# Crystals that contain hafnium: calculated density, volume per atom, refractive index and static permittivity

The table lists the density, volume per atom, refractive index and static permittivity of 7 crystals that contain hafnium. All values were calculated with r2SCAN+D3(BJ)-ATM in the unnamed plane-wave code.

| crystal | structure | density (g/cm³) | volume per atom (Å³) | long-wavelength refractive index | static relative permittivity |
|---|---|---|---|---|---|
| ZrHfP2I2 | Pm | 5.81 | 27.91 | 3.063 | 16.6 |
| HfS2 | CdI2 type | 5.95 | 22.55 | 2.719 | 25.2 |
| HfS2 | P2_1/c | 6.73 | 19.94 | 3.093 | 20.1 |
| HfZn2SiO6 | R3 | 7.27 | 9.90 | 2.035 | 24.6 |
| Ba2HfTiO6 | Fm-3m | 7.33 | 13.52 | 2.244 | 75.5 |
| HfZnO3 | R-3 | 8.46 | 11.46 | 2.081 | 19.2 |
| HfO2 | P2_1/c | 10.16 | 11.47 | 2.132 | 17.5 |

Where the volume per atom is larger, the refractive index is usually higher as well. ZrHfP2I2 runs against this tendency when compared with HfS2 (P2_1/c). Its volume per atom is larger, with 27.91 Å³ as opposed to 19.94 Å³. Its refractive index, however, is lower, with 3.063 as opposed to 3.093. At 3.093, the refractive index of HfS2 (P2_1/c) is the highest in the set. At 2.035, that of HfZn2SiO6 is the lowest. The 4 crystals that contain oxygen have a mean refractive index of 2.123. The remaining crystals average 2.958.